With PBEsol in GPAW 26.7.0, we calculate the maximum shift of a host atom and outward shift of the neighbours of 7 point defects in crystals that contain antimony and list them below.

<table>
<tr><th>crystal</th><th>crystal structure</th><th>defect</th><th>max. shift of a host atom (Å)</th><th>mean outward shift of neighbours (Å)</th></tr>
<tr><td>In4SbAsP2</td><td>P-4m2</td><td>In vacancy (next to 2 P and 2 Sb), −0.75% biaxial strain in the (001) plane, cell of 31 atoms</td><td>0.63</td><td>-0.458</td></tr>
<tr><td>Ga3SbAs2</td><td>Cm</td><td>Ga vacancy (site 1 of 6), cell of 35 atoms</td><td>0.30</td><td>-0.279</td></tr>
<tr><td>AlIn2Sb2As</td><td>P3m1</td><td>Sb vacancy (next to 4 In), cell of 23 atoms</td><td>0.48</td><td>-0.238</td></tr>
<tr><td>MnBiSbTe4</td><td>–</td><td>Te vacancy (next to 3 Sb), sheet, cell of 27 atoms</td><td>0.14</td><td>-0.128</td></tr>
<tr><td>ScBiSb2Te6</td><td>–</td><td>Te vacancy (site 2 of 6), sheet, cell of 19 atoms</td><td>0.24</td><td>-0.093</td></tr>
<tr><td>InSb3Te6</td><td>–</td><td>Te vacancy (site 1 of 6), sheet, cell of 19 atoms</td><td>0.26</td><td>0.124</td></tr>
<tr><td>LaPtSb</td><td>half-Heusler</td><td>Sb vacancy, cell of 23 atoms</td><td>0.17</td><td>0.165</td></tr>
</table>

Where the outward shift of the neighbours is larger, the maximum shift of a host atom tends to be smaller. The Te vacancy in InSb3Te6 and the Te vacancy in MnBiSbTe4 break the tendency. The outward shift of the neighbours is larger for the Te vacancy in InSb3Te6 (0.124 Å, against -0.128 Å), while the maximum shift of a host atom is larger for the Te vacancy in InSb3Te6 (0.26 Å, against 0.14 Å).

The 3 crystals that contain arsenic have a mean maximum shift of a host atom of 0.47 Å, while the others average 0.20 Å. Of all entries, the In vacancy in In4SbAsP2 shows the largest maximum shift of a host atom (0.63 Å), while the Te vacancy in MnBiSbTe4 shows the smallest maximum shift of a host atom (0.14 Å).